**Crystals of space group P31m: estimated Vickers hardness and volume per atom**

Here we give calculated estimated Vickers hardness and volume per atom for 8 crystals of space group P31m. All values come from PET-OMat-S+D3(BJ) runs in UPET.

\begin{tabular}{lrr}
\hline
crystal & estimated Vickers hardness (GPa) & volume per atom (Å³) \\
\hline
Al3In3Sb2As3P & 4.2 & 27.032 \\
Al2Ga9InN12 & 16.3 & 11.625 \\
B6Sb5P & 13.8 & 16.577 \\
Al3In3SbAs3P2 & 4.6 & 25.460 \\
AlGa9In2N12 & 14.7 & 12.070 \\
B6SbP5 & 21.4 & 12.322 \\
AlGa3In2N6 & 13.2 & 12.614 \\
In6As5N & 3.8 & 25.918 \\
\hline
\end{tabular}

- The highest estimated Vickers hardness in the table belongs to B6SbP5 (21.4 GPa), the lowest to In6As5N (3.8 GPa).
- As the estimated Vickers hardness rises, the volume per atom mostly drops, though not in every case.
- Al3In3Sb2As3P runs against this trend: its estimated Vickers hardness is higher than that of In6As5N (4.2 GPa against 3.8 GPa), yet its volume per atom, at 27.032 Å³, is larger than the 25.918 Å³ of In6As5N.
- The 3 crystals that contain arsenic have a mean estimated Vickers hardness of 4.2 GPa, the others 15.9 GPa.